**Elastic constant C11, formation energy and Debye temperature for a set of crystals that contain zinc**

Below you will find 10 crystals that contain zinc, together with their elastic constant C11, formation energy and Debye temperature. These numbers were calculated using VASP 6.6.1 and PBEsol.

| crystal | structure | C11 (GPa) | formation energy (eV/atom) | elastic Debye temperature (K) |
|---|---|---|---|---|
| ZnHg2Te3 | I-4m2 | 70.3 | −0.218 | 157.52 |
| MgZnCd2Te4 | P-4m2 | 66.9 | −0.485 | 177.75 |
| ZnCd2HgSe4 | P-4m2 | 82.5 | −0.481 | 186.53 |
| ZnGa2Te4 | I-4 | 52.7 | −0.328 | 207.07 |
| ZnCdHgS3 | P3m1 | 92.3 | −0.505 | 220.27 |
| ZnAl2Te4 | P-42m | 56.3 | −0.399 | 222.38 |
| ZnTe | wurtzite | 84.5 | −0.395 | 222.77 |
| ZnTe | zinc blende | 72.1 | −0.400 | 226.08 |
| Y3Zn2Pd | P4/mmm | 119.5 | −0.538 | 287.37 |
| ZnSiN2 | R3m | 335.7 | −0.624 | 667.48 |

Of the crystals in the table, ZnSiN2 has the highest elastic constant C11, at 335.7 GPa, and ZnGa2Te4 has the lowest, at 52.7 GPa. As a rule, crystals with a higher formation energy have a lower elastic constant C11, though there are exceptions.

Compare ZnTe (wurtzite) with MgZnCd2Te4. Although ZnTe (wurtzite) has the higher formation energy of the two (−0.395 eV/atom and −0.485 eV/atom), its elastic constant C11 of 84.5 GPa is higher than the 66.9 GPa of MgZnCd2Te4. If we pick out the 6 crystals that contain tellurium, their average elastic constant C11 is 67.1 GPa. For the others, it is 157.5 GPa.